### Results for films that contain ruthenium: mean nearest-neighbour distance, work function and density of states near the Fermi level

The mean nearest-neighbour distance, work function and density of states near the Fermi level shown here for 10 films that contain ruthenium come from PBEsol calculations run in VASP.

| crystal | crystal structure | film | mean nearest-neighbour distance (Å) | work function (eV) | DOS within 0.2 eV of the Fermi level (states/eV per atom) |
|---|---|---|---|---|---|
| PdRu2(0001) | – | 13 Å, Pd at the surface | 2.6229 | 5.1 | 1.041 |
| Al4CoPtRu2(110) | P4/mmm | 8.4 Å | 2.5019 | 4.9 | 0.702 |
| Ru2Si(001) | Pnma | 3.7 Å | 2.3880 | 4.6 | 0.849 |
| Ni3Ru(100) | Pmmn | 4.1 Å | 2.4130 | 5.3 | 1.787 |
| RuO2(001) | rutile | 10.8 Å | 1.8955 | 4.4 | 0.435 |
| PtRu3(100) | Imm2 | 6.8 Å | 2.5718 | 4.9 | 1.324 |
| AlCoRu(001) | Cmcm | 8.5 Å | 2.4110 | 4.8 | 1.155 |
| Al2Ru2Ge(001) | – | 14 Å, Ge at the surface | 2.5394 | 4.5 | 0.260 |
| Th2Co3RuAs4(100) | – | 8 Å, Ru at the surface | 2.4347 | 4.0 | 0.640 |
| PtRu(11-20) | WC type | 5.5 Å | 2.5587 | 5.0 | 1.658 |

The table shows a tendency for a higher density of states near the Fermi level to go along with a larger work function. One exception is PtRu3(100): its density of states near the Fermi level is higher than that of PdRu2(0001) (1.324 states/eV per atom against 1.041 states/eV per atom), yet its work function is smaller (4.9 eV against 5.1 eV). Density of states near the Fermi level ranges from 0.260 states/eV per atom for Al2Ru2Ge(001) to 1.787 states/eV per atom for Ni3Ru(100).